The table lists the work function and density of states near the Fermi level of 6 films that contain platinum, all calculated with WC in Quantum ESPRESSO 7.5. A prior relaxation with PBE supplies the crystal structures for these calculations.

```
crystal             crystal structure                     film  work function (eV)  DOS within 0.2 eV of the Fermi level (states/eV per atom)
Ni2Pd2PtSi2Ge(010)                  –  12 Å, Pt at the surface                 5.0                                                        0.5
NiPtRu2(110)                     P4mm                    5.7 Å                 5.1                                                        1.3
TiPtSi2(100)                   Pmn2_1                    7.1 Å                 3.8                                                        0.6
AlPt(001)                       P2_13                    9.8 Å                 4.6                                                        0.3
PtTe2(10-10)                CdI2 type                    7.0 Å                 5.0                                                        0.2
LaPtGe(110)                    I4_1md                    4.6 Å                 3.1                                                        0.6
```

NiPtRu2(110) has the highest density of states near the Fermi level in the table, 1.3 states/eV per atom, and PtTe2(10-10) the lowest, 0.2 states/eV per atom. Knowing the work function of a crystal here tells little about its density of states near the Fermi level.